Mean nearest-neighbour distance, surface energy and work function of films with (10-10) faces that contain phosphorus

Listed here are 11 films with (10-10) faces that contain phosphorus together with their mean nearest-neighbour distance, surface energy and work function. The values were computed with PBEsol in VASP 6.6.1.

| crystal | crystal structure | film | mean nearest-neighbour distance (Å) | surface energy (J/m²) | work function (eV) |
|---|---|---|---|---|---|
| AlIn2P3(10-10) | P-3m1 | 9.8 Å | 2.5057 | 0.75 | 4.52 |
| Ca3Ag3AsP2(10-10) | P-62m | 18.1 Å | 2.7025 | 1.08 | 2.39 |
| Al2PN(10-10) | R-3m | 4.5 Å | 2.0555 | 1.08 | 4.42 |
| WP(10-10) | wurtzite | 5.2 Å | 2.4379 | 1.31 | 4.87 |
| Ni2P(10-10) | P-62m | 5.0 Å | 2.2141 | 1.60 | 4.98 |
| MoP(10-10) | NiAs type | 8.3 Å | 2.3734 | 1.77 | 4.82 |
| VP(10-10) | NiAs type | 5.4 Å | 2.3325 | 1.89 | 4.91 |
| ZrMoP(10-10) | P-62m | 6.0 Å | 2.5481 | 2.46 | 3.88 |
| HfMoP(10-10) | P-62m | 17.8 Å | 2.5401 | 2.53 | 3.98 |
| ZrRuP(10-10) | P-62m | 22.2 Å | 2.5145 | 2.59 | 3.57 |
| Ni3Mo2P(10-10) | P6_3/mmc | 12.2 Å | 2.3845 | 2.88 | 4.83 |

Of all entries, Ca3Ag3AsP2(10-10) has the largest mean nearest-neighbour distance (2.7025 Å) and Al2PN(10-10) the smallest (2.0555 Å). The data indicate that a smaller work function is usually found alongside a larger mean nearest-neighbour distance. Against the tendency, WP(10-10) shows a larger mean nearest-neighbour distance than Al2PN(10-10) (2.4379 Å against 2.0555 Å) together with a larger work function (4.87 eV against 4.42 eV).